# Mean nearest-neighbour distance and band gap computed for crystals of 5 elements

Listed below are the mean nearest-neighbour distance and band gap of 6 crystals of 5 elements, as calculated using PBE and the VASP code. The mean atomic mass was obtained from the formula and not from the calculations.

| crystal | mean nearest-neighbour distance (Å) | mean atomic mass (u) | band gap (eV) |
|---|---|---|---|
| ScAl2Ga4AsN8 (I-4m2) | 1.9628 | 35.30 | 0.000 |
| LiTaAlBiO6 (P4mm) | 2.0089 | 51.98 | 1.902 |
| Ba2Ca2Cu3HgO8 (P4/mmm) | 2.1332 | 54.63 | 0.000 |
| BaSrHfTiO6 (P4_2/mmc) | 2.1828 | 54.73 | 2.317 |
| Al2Ga2InSbAs4 (Cm) | 2.5191 | 72.97 | 0.266 |
| Al3In3Sb4AsP (Cm) | 2.6353 | 84.86 | 0.000 |

The ranking by mean nearest-neighbour distance coincides with the ranking by mean atomic mass for every crystal in the table. Among the crystals considered, Al3In3Sb4AsP has the largest mean nearest-neighbour distance (2.6353 Å) and ScAl2Ga4AsN8 the smallest (1.9628 Å).

The present calculations give no indication of whether every crystal considered can be synthesised. Some exist only as hypothetical structures.